**Band gap, elastic constant C13, elastic constant C12 and Debye temperature in crystals that contain arsenic**

GPAW 26.7.0 calculations with LDA provided the band gap, elastic constant C13, elastic constant C12 and Debye temperature of the 11 crystals that contain arsenic in the table.

```
crystal            band gap (eV)  C13 (GPa)  C12 (GPa)  elastic Debye temperature (K)
InAsO4 (I4_1/a)             1.65     125.87     155.59                            449
Ga2AsP (P-4m2)              1.05      61.37      32.93                            380
BaMg2As2 (P-3m1)            0.95      29.88      29.21                            326
GaAlAs2 (R3m)               0.86      39.24      47.89                            359
InAs (wurtzite)             0.00      33.91      46.01                            242
AlIn2SbAs2 (P3m1)           0.00      34.38      41.61                            249
BaAgAs (P6_3/mmc)           0.00      34.28      42.23                            253
In2BAsP2 (I-4m2)            0.00      66.60      56.36                            317
Be2CuAs2 (P-3m1)            0.00      73.84      70.37                            365
GaTlAsP (R3m)               0.00      37.04      44.67                            263
In3SbAs2 (I-4m2)            0.00      44.67      27.89                            227
```

The Debye temperature ranges from 227 K for In3SbAs2 to 449 K for InAsO4. Crystals with a higher Debye temperature generally have a larger band gap as well. Although Be2CuAs2 has a higher Debye temperature than BaMg2As2 (365 K and 326 K), its band gap of 0.00 eV is smaller than the 0.95 eV of BaMg2As2. GaAlAs2 and Be2CuAs2 have nearly the same Debye temperature (359 K and 365 K) but clearly different values of band gap (0.86 eV and 0.00 eV).

Band gaps calculated with LDA are usually smaller than measured values.